Crystals of space group Pmn2_1 compared by volume per atom, density and formation energy

Using PBEsol in VASP 6.6.1, volume per atom, density and formation energy were calculated for 9 crystals of space group Pmn2_1, and the table gives the results. Mean atomic masses are taken from the formula and are not results of the calculations.

\begin{tabular}{lrrrr}
\hline
crystal & mean atomic mass (u) & volume per atom (Å³) & density (g/cm³) & formation energy (eV/atom) \\
\hline
Cu2PdSn & 88.06 & 14.47 & 10.1 & -0.23 \\
Ga3As2P & 65.00 & 21.77 & 5.0 & -0.34 \\
AlAgSe2 & 73.20 & 24.26 & 5.0 & -0.48 \\
LaTiSi2 & 60.74 & 19.18 & 5.3 & -0.66 \\
InAlN2 & 42.45 & 12.73 & 5.5 & -0.71 \\
TiAl2Pt & 74.23 & 15.00 & 8.2 & -0.72 \\
Ti2Ni2SiGe & 52.31 & 13.16 & 6.6 & -0.83 \\
CaMgO2 & 24.10 & 13.56 & 3.0 & -2.80 \\
LaYSc2O6 & 41.37 & 12.62 & 5.4 & -3.65 \\
\hline
\end{tabular}

The formation energy and the mean atomic mass tend to rise together: a crystal whose formation energy is higher usually has a higher mean atomic mass. Compare Ga3As2P with TiAl2Pt: Ga3As2P has the higher formation energy, -0.34 eV/atom against -0.72 eV/atom, and still its mean atomic mass (65.00 u) is lower than that of TiAl2Pt (74.23 u). InAlN2 and TiAl2Pt have nearly the same formation energy, -0.71 eV/atom and -0.72 eV/atom, yet clearly different values of mean atomic mass: 42.45 u and 74.23 u. Of the crystals in the table, Cu2PdSn has the highest formation energy, -0.23 eV/atom, and LaYSc2O6 the lowest formation energy, -3.65 eV/atom.